**Band gap and effective electron mass of crystals of four elements**

Below are the band gap and effective electron mass of 8 crystals of four elements. They come from TASK calculations in VASP. The crystal structures were relaxed with r2SCAN beforehand. The mean atomic mass follows directly from the composition. It is not computed.

```
crystal            band gap (eV)  mean atomic mass (u)  electron mass (mₑ)
CaMgC2O6 (R-3)             6.750                    18                3.04
LuYV2O8 (I-4)              3.398                    41                2.95
K2TaNbO6 (Cm)              3.081                    45                0.66
BaGaBO4 (Pnma)             5.817                    40                0.49
AlGa2Ag3O6 (C2/m)          1.946                    49                0.44
GaInAg2O4 (P-3m1)          1.454                    58                0.35
MgGaInO4 (Imma)            4.161                    39                0.33
MgPb2Se2S (P3m1)           1.316                   105                0.30
```

Mean atomic mass and band gap mostly run in opposite directions. A higher mean atomic mass usually comes with a smaller band gap. An exception is BaGaBO4. Its mean atomic mass of 40 u is higher than the 39 u of MgGaInO4. Its band gap of 5.817 eV is larger than the 4.161 eV of MgGaInO4. For band gap, CaMgC2O6 stands at the top with 6.750 eV. MgPb2Se2S stands at the bottom with 1.316 eV.